Listed below are 20 crystals that contain lithium together with their formation energy, density and volume per atom, as calculated with PBE using VASP. The mean atomic mass follows from the chemical formula, so it does not depend on the calculations.

| crystal | structure | mean atomic mass (u) | formation energy (eV/atom) | density (g/cm³) | volume per atom (Å³) |
|---|---|---|---|---|---|
| NaLiB2O4 | I-4 | 14.4 | −2.257 | 2.95 | 8.13 |
| Li6MoSiO8 | Pm | 18.4 | −2.327 | 2.81 | 10.86 |
| CaLi10Cd | P6/mmm | 18.5 | 0.043 | 1.38 | 22.18 |
| Li8SeS3 | Pm-3m | 19.2 | −1.329 | 1.99 | 16.07 |
| Li2TiMoO6 | P4/mmm | 25.4 | −2.258 | 3.67 | 11.49 |
| Li3AlMo2As2O14 | P-1 | 27.9 | −1.953 | 3.99 | 11.60 |
| Li3Ag | Fm-3m | 32.2 | −0.160 | 3.19 | 16.74 |
| Li2Al3AuO6 | C2/m | 32.3 | −2.345 | 5.09 | 10.55 |
| Li3Ag2F5 | Immm | 33.2 | −2.059 | 4.56 | 12.08 |
| Li3TaO4 | Pmn2_1 | 33.2 | −2.513 | 4.75 | 11.62 |
| LiZr2AsO6 | P4/mmm | 36.0 | −2.103 | 4.34 | 13.78 |
| Li4Mg8GaAg3 | Pm-3m | 38.5 | −0.221 | 3.44 | 18.60 |
| CaLi2PbO4 | I-42m | 40.6 | −1.826 | 5.20 | 12.99 |
| LiPdSi2 | Cmcm | 42.4 | −0.306 | 4.34 | 16.20 |
| Li2Mg4NiPt | R-3m | 45.6 | −0.377 | 4.65 | 16.30 |
| Cs2LiMoF6 | Fm-3m | 48.3 | −2.630 | 4.74 | 16.90 |
| LiMg2In2Ni3 | P-4m2 | 57.7 | −0.225 | 6.23 | 15.38 |
| LiMg3Ag4 | Im-3m | 63.9 | −0.249 | 5.89 | 18.02 |
| Li4GaTl3Se8 | R3m | 83.9 | −0.639 | 5.14 | 27.08 |
| Li2HfWSe6 | R3 | 85.0 | −0.724 | 6.28 | 22.46 |

With 6.28 g/cm³, the density of Li2HfWSe6 is the highest in the table. That of CaLi10Cd, 1.38 g/cm³, is the lowest. The density and the mean atomic mass tend to rise together: where the density is higher, the mean atomic mass is mostly higher too. The trend does not hold for Li2Al3AuO6 and LiPdSi2. Although the density of Li2Al3AuO6 is higher, at 5.09 g/cm³ compared with 4.34 g/cm³, its mean atomic mass is lower: 32.3 u against 42.4 u. LiPdSi2 has heavier atoms than Li2Al3AuO6, yet it is less dense. Its volume per atom is 16.20 Å³ against 10.55 Å³, and this accounts for the difference.

Measured volumes are usually slightly smaller than those from PBE, and measured densities correspondingly slightly higher.